This memo covers 15 crystals of three elements. For each one the table gives the maximum atomic spin moment and density of states near the Fermi level, calculated with PBE in FLEUR MaX-R8.1. I did not relax the structures in this step. They had been relaxed with PBEsol beforehand.

```
crystal   structure  max. spin moment of an atom (μB)  DOS within 0.2 eV of the Fermi level (states/eV per atom)
CoCu2Ag        R-3m                              1.66                                                      0.668
Fe2NiPt      P4/mmm                              2.76                                                      0.645
MgCu3O4      P4/mmm                              0.00                                                      0.729
MnGa2Fe      P4/mmm                              2.36                                                      0.784
CsNdTe2        R-3m                              3.22                                                      3.961
Fe6CoPt      P4/mmm                              2.75                                                      0.616
Fe4Si3Sn         R3                              1.40                                                      0.845
TiMnRh2     Heusler                              3.71                                                      0.332
FeCoB2       Pmn2_1                              1.17                                                      0.607
Co2AgSn       F-43m                              1.55                                                      1.346
GaCoCu2     Heusler                              0.69                                                      0.753
Mn2FeCo     Heusler                              2.29                                                      0.926
CoAu2Rh        C2/m                              1.93                                                      1.222
SrRuO3       P4/mbm                              1.07                                                      0.454
MnFe4Pt5       P2/m                              3.39                                                      0.739
```

I find the largest maximum atomic spin moment for TiMnRh2, 3.71 μB, and the smallest maximum atomic spin moment for MgCu3O4, 0.00 μB. There is no consistent pattern linking density of states near the Fermi level to maximum atomic spin moment among these entries.